For 6 crystals that contain platinum, we calculated the minimum direct gaps with PBE0, using VASP, and the results are collected in the table below. Before these calculations, the structures had been relaxed with PBE+D3(BJ). The column for mean atomic mass is derived from each formula and does not depend on the calculations.

| crystal | structure | minimum direct gap (eV) | mean atomic mass (u) |
|---|---|---|---|
| PtSnS4 | P2/m | 2.465 | 74 |
| ZrPtS4 | P2/m | 2.421 | 69 |
| TiPtS4 | P2/m | 1.706 | 62 |
| HfPtS4 | P2/m | 2.552 | 84 |
| PtSnS4 | P-3m1 | 2.829 | 74 |
| Pt3Se4S2 | C2/m | 0.622 | 107 |

Within this table, the mean atomic mass and the minimum direct gap show no clear relation to each other. In the series TiPtS4 1.706 eV, ZrPtS4 2.421 eV, HfPtS4 2.552 eV, where one element is replaced by the next one down its group, the minimum direct gap rises at each step.